Calculations with MACE-MPA-0+D3(BJ) in MACE 0.3.16 were performed for 9 crystals of three elements, and the resulting volume per atom and Young's modulus are collected in the table below.

| crystal | volume per atom (Å³) | Young's modulus (GPa) |
|---|---|---|
| InAgO2 (R-3m) | 15.14 | 86.92 |
| ZrHfBr8 (P2) | 32.00 | 17.64 |
| Bi4Te3Se3 (Pm) | 30.64 | 33.83 |
| Cd3S3O10 (P2_1) | 13.65 | 43.75 |
| Be4I5Br3 (P1) | 31.05 | 19.17 |
| ZrSiS (P4/nmm) | 16.29 | 274.27 |
| ZnSnSe2 (R3m) | 26.76 | 31.42 |
| ZrHf3O8 (R-3m) | 10.85 | 282.39 |
| Hg5Te3Se2 (Cm) | 33.06 | 32.58 |

For most entries, a larger volume per atom is accompanied by a lower Young's modulus. ZrSiS and Cd3S3O10 run against this tendency. Although ZrSiS has the larger volume per atom (16.29 Å³, compared with 13.65 Å³ for Cd3S3O10), its Young's modulus of 274.27 GPa is higher than the 43.75 GPa of Cd3S3O10. Taken together, the 3 crystals that contain oxygen give a mean volume per atom of 13.21 Å³, the remaining ones a mean of 28.30 Å³.